## Calculated Young's modulus, mean nearest-neighbour distance and bulk modulus for crystals of space group Immm that contain oxygen

Below are the Young's modulus, mean nearest-neighbour distance and bulk modulus for 15 crystals of space group Immm that contain oxygen, calculated with rigid-ion Morse as implemented in LAMMPS 22 Jul 2025. The mean atomic mass given in the table is derived from the formula alone.

\begin{tabular}{lrrrr}
\hline
crystal & Young's modulus (GPa) & mean nearest-neighbour distance (Å) & bulk modulus (GPa) & mean atomic mass (u) \\
\hline
SrCa2O3 & 67.63 & 2.3637 & 77 & 36.0 \\
BaSr4O5 & 97.10 & 2.5707 & 71 & 56.8 \\
Ca2ZnO3 & 167.72 & 2.2341 & 128 & 32.3 \\
Mg4CoO5 & 249.82 & 2.1199 & 167 & 23.6 \\
Mg4ZnO5 & 257.83 & 2.1056 & 172 & 24.3 \\
Mg2NiO3 & 263.96 & 2.1053 & 176 & 25.9 \\
SiSn3O8 & 294.00 & 1.9245 & 226 & 42.7 \\
Zr3GeO8 & 302.80 & 1.9893 & 260 & 39.5 \\
TiSiSn2O8 & 309.80 & 1.8922 & 238 & 36.8 \\
SiGeSn6O16 & 318.42 & 1.9438 & 231 & 44.5 \\
SiGe3Sn4O16 & 337.19 & 1.8932 & 250 & 40.7 \\
TiSi2GeO8 & 343.15 & 1.8381 & 281 & 25.4 \\
ZrTiGe2O8 & 345.79 & 1.9135 & 263 & 34.4 \\
Ti2SiGeO8 & 355.23 & 1.8675 & 258 & 27.0 \\
Si3GeO8 & 380.20 & 1.8241 & 295 & 23.7 \\
\hline
\end{tabular}

The bulk modulus spans from 71 GPa for BaSr4O5 up to 295 GPa for Si3GeO8. Crystals with a higher bulk modulus tend to have a higher Young's modulus as well, though the trend is not strict. The trend breaks for Zr3GeO8 relative to SiGeSn6O16, where a higher bulk modulus (260 GPa rather than 231 GPa) comes with a Young's modulus that is lower, namely 302.80 GPa rather than 318.42 GPa. Averaged over the 7 entries that contain germanium, the bulk modulus is 263 GPa, while the remaining crystals average 157 GPa.